# Crystals of space group I4/mmm: density and volume per atom

This table holds calculated values of density and volume per atom for 12 crystals of space group I4/mmm. The calculations used EAM and were run in LAMMPS.

```
crystal     density (g/cm³)  volume per atom (Å³)
Cu3Pd5                10.86                 13.81
FeCoNi4Pt6            16.58                 12.69
Ni2Au                 13.36                 13.02
W2Mo3                 13.74                 15.84
CuPd2                 10.99                 13.92
NiCu2                  8.91                 11.54
PdPt2                 18.49                 14.87
Cu4Ag3                 9.45                 14.50
Fe3Ni4Pt              11.04                 11.23
Al7Pt                  5.04                 15.80
Au2Pd                 17.08                 16.21
Fe2NiPt5              17.81                 13.35
```

PdPt2 reaches the highest density in the table (18.49 g/cm³), while Al7Pt has the lowest (5.04 g/cm³). Knowing the volume per atom of a crystal here says little about its density. Mean atomic mass in u, divided by volume per atom in Å³ and multiplied by 1.6605, gives the density in g/cm³. W2Mo3 and Al7Pt nearly match in volume per atom (15.84 Å³ and 15.80 Å³). In density they are clearly apart, with 13.74 g/cm³ for W2Mo3 and 5.04 g/cm³ for Al7Pt.